**Data: effective electron mass, mean nearest-neighbour distance, formation energy and density of crystals that contain aluminium**

Below are effective electron mass, mean nearest-neighbour distance, formation energy and density for 12 crystals that contain aluminium. The values were computed with PBEsol, using VASP.

| crystal | electron mass (mₑ) | mean nearest-neighbour distance (Å) | formation energy (eV/atom) | density (g/cm³) |
|---|---|---|---|---|
| TiAlAu (half-Heusler) | 0.59 | 2.61 | −0.463 | 8.2 |
| Al2AsP (R3m) | 0.31 | 2.39 | −0.497 | 3.1 |
| AlGa3Cd2S8 (C2) | 0.22 | 2.31 | −0.768 | 3.8 |
| LaAlInN3 (P3m1) | 0.46 | 2.27 | −0.627 | 7.0 |
| Sc2AlIn3N6 (P2/m) | 0.15 | 2.20 | −0.738 | 6.6 |
| Y3AlN4 (P3m1) | 0.32 | 2.11 | −1.475 | 4.6 |
| La3AlO6 (Cm) | 0.66 | 2.08 | −3.330 | 6.3 |
| Y2AlGa3In2O12 (R3) | 0.30 | 2.02 | −2.371 | 6.1 |
| SrAl2SnO6 (I-42m) | 0.31 | 1.98 | −2.576 | 5.7 |
| Al4AgAu3O8 (Imm2) | 0.60 | 1.96 | −2.006 | 8.8 |
| Al5In2N7 (I-4m2) | 0.24 | 1.94 | −1.029 | 4.7 |
| Zn2Al3GaO8 (Cm) | 0.30 | 1.90 | −2.359 | 4.8 |

Crystals with a higher formation energy mostly have a larger mean nearest-neighbour distance as well. Against the tendency: formation energy −1.029 eV/atom for Al5In2N7 and −3.330 eV/atom for La3AlO6, mean nearest-neighbour distance 1.94 Å and 2.08 Å. The mean nearest-neighbour distance of Al5In2N7 is thus smaller despite its higher formation energy.

The 5 crystals that contain oxygen have a mean formation energy of −2.528 eV/atom, the others one of −0.800 eV/atom. Of the crystals listed, TiAlAu has the highest formation energy and La3AlO6 the lowest.